Calculated band gap and mean nearest-neighbour distance of crystals of space group Cm

The entries of the following table give the band gap and mean nearest-neighbour distance of 18 crystals of space group Cm, as computed with r2SCAN in VASP 6.6.1. The mean atomic mass given in the table is not a calculated result but follows directly from the chemical formula.

| crystal | mean atomic mass (u) | band gap (eV) | mean nearest-neighbour distance (Å) |
|---|---|---|---|
| Ba4Y2ScSbSe10 | 93.5 | 1.4 | 2.87 |
| ZnCd2Hg3Te3Se3 | 126.0 | 0.0 | 2.67 |
| TaNbSbAs | 117.6 | 0.0 | 2.66 |
| Ge2SnSe3 | 83.5 | 0.4 | 2.66 |
| Ga5InSb4As2 | 91.7 | 0.0 | 2.56 |
| AlNiCu3 | 55.3 | 0.0 | 2.51 |
| AlGa2BSb4 | 83.0 | 0.2 | 2.48 |
| Al2Ga2InAs5 | 68.3 | 1.3 | 2.47 |
| AlGa2In3As2P4 | 65.4 | 1.1 | 2.45 |
| Ga3InSbP3 | 67.3 | 0.8 | 2.41 |
| Al4SbP3 | 40.3 | 1.0 | 2.40 |
| In3AsPN | 77.4 | 0.0 | 2.32 |
| Hf2TaNbWC5 | 87.5 | 0.0 | 2.23 |
| Al2In4SbN5 | 58.8 | 0.0 | 2.05 |
| ScAl2In3N6 | 44.0 | 1.7 | 2.01 |
| YAlGaInN4 | 44.6 | 1.6 | 1.98 |
| Si5GePbC5 | 40.0 | 0.0 | 1.96 |
| YScB4N6 | 21.8 | 2.5 | 1.68 |

The mean atomic mass and the mean nearest-neighbour distance broadly rise together. Where the mean atomic mass is higher, the mean nearest-neighbour distance is usually larger too. The trend does not hold for every pair. For Hf2TaNbWC5 the mean atomic mass is 87.5 u, higher than the 55.3 u of AlNiCu3, but the mean nearest-neighbour distance of Hf2TaNbWC5 is 2.23 Å, which is smaller than the 2.51 Å found for AlNiCu3. The mean nearest-neighbour distance ranges from 1.68 Å for YScB4N6 to 2.87 Å for Ba4Y2ScSbSe10.